Table of band gap, ionisation energy and electron affinity for films with (001) faces

The table lists 14 films with (001) faces together with their band gap, ionisation energy and electron affinity, as calculated with PBEsol in VASP 6.6.1.

| crystal | crystal structure | film | band gap (eV) | ionisation energy (eV) | electron affinity (eV) |
|---|---|---|---|---|---|
| RhSbS(001) | P2_13 | 12.0 Å | 0.25 | 4.87 | 4.614 |
| GaN(001) | rock salt | 8.4 Å | 0.31 | 4.73 | 4.412 |
| RuSe2(001) | Pa-3 | 5.9 Å | 0.47 | 4.88 | 4.408 |
| InSb(001) | Pa-3 | 7.9 Å | 0.48 | 4.46 | 3.980 |
| PbTe(001) | – | 10 Å, Pb at the surface | 0.76 | 4.53 | 3.771 |
| KHgSe(001) | C2/m | 7.2 Å | 0.92 | 3.33 | 2.414 |
| TiMoN2O2(001) | C2/m | 12.6 Å | 1.33 | 6.43 | 5.101 |
| InCl(001) | – | 9 Å, In at the surface | 1.71 | 5.15 | 3.438 |
| Ge(001) | diamond | 4.3 Å, H-capped | 2.14 | 5.37 | 3.236 |
| GaAlN2(001) | – | 8 Å, Al at the surface | 2.24 | 4.95 | 2.708 |
| Sc2SnO5(001) | Cmcm | 15.7 Å | 3.36 | 5.34 | 1.980 |
| CaMoO4(001) | I4_1/a | 5.7 Å | 3.63 | 7.36 | 3.727 |
| BaTeO3(001) | P2_1/m | 6.8 Å | 3.66 | 5.16 | 1.501 |
| BeO(001) | P4_2/mnm | 5.4 Å | 5.36 | 7.10 | 1.742 |

None of the other crystals reaches the ionisation energy of CaMoO4(001), which is 7.36 eV, and none goes below that of KHgSe(001), which is 3.33 eV. On the whole, the band gap follows the ionisation energy upward, although some crystals may not fit the trend. Compare RhSbS(001) with KHgSe(001). The ionisation energy is higher for RhSbS(001) (4.87 eV against 3.33 eV), but the band gap of RhSbS(001) is smaller (0.25 eV against 0.92 eV).